The 12 crystals of four elements in the table below are compared by their density and volume per atom, which were computed with VASP at the PBE level. The mean atomic mass is included for comparison, and it is obtained from the chemical formula rather than from the calculations.

\begin{tabular}{lrrrr}
\hline
crystal & structure & density (g/cm³) & volume per atom (Å³) & mean atomic mass (u) \\
\hline
Cs2BaPbCl6 & P4/mmm & 3.3 & 41.10 & 82.30 \\
Ba2SrBiP & P4/mmm & 5.1 & 39.31 & 120.45 \\
Ba3Mg2Zr3Sb10 & Amm2 & 6.3 & 28.46 & 108.44 \\
Al5Sb2AsP2 & C2 & 3.5 & 24.75 & 51.53 \\
EuZn2AsP & P3m1 & 6.2 & 20.92 & 77.72 \\
TaBi2SbO8 & Pmmm & 8.0 & 14.63 & 70.72 \\
Fe3Co4Ni2Sn3 & P-3m1 & 9.0 & 13.47 & 73.07 \\
Al2Ga2PN3 & Amm2 & 4.1 & 13.36 & 33.30 \\
YScIn2N4 & Pmm2 & 6.6 & 13.11 & 52.44 \\
Ti2Mo2CN & I-4m2 & 6.8 & 12.75 & 52.28 \\
Ni2Ru2SiGe & P-6m2 & 9.2 & 12.58 & 70.04 \\
ZrHfSi2O8 & Pm & 5.7 & 11.06 & 37.82 \\
\hline
\end{tabular}

Of all the crystals in the table, Cs2BaPbCl6 has the largest volume per atom at 41.10 Å³, while ZrHfSi2O8 has the smallest volume per atom at 11.06 Å³. The mean atomic mass and the volume per atom appear to be linked, since a higher mean atomic mass generally comes with a larger volume per atom in this set. One exception can be seen when comparing Fe3Co4Ni2Sn3 with Al5Sb2AsP2. Although Fe3Co4Ni2Sn3 has the higher mean atomic mass (73.07 u against 51.53 u), its volume per atom of 13.47 Å³ is smaller than that of Al5Sb2AsP2, which is 24.75 Å³. A mean volume per atom of 36.29 Å³ is found for the 3 crystals that contain barium, against 15.18 Å³ for all the others.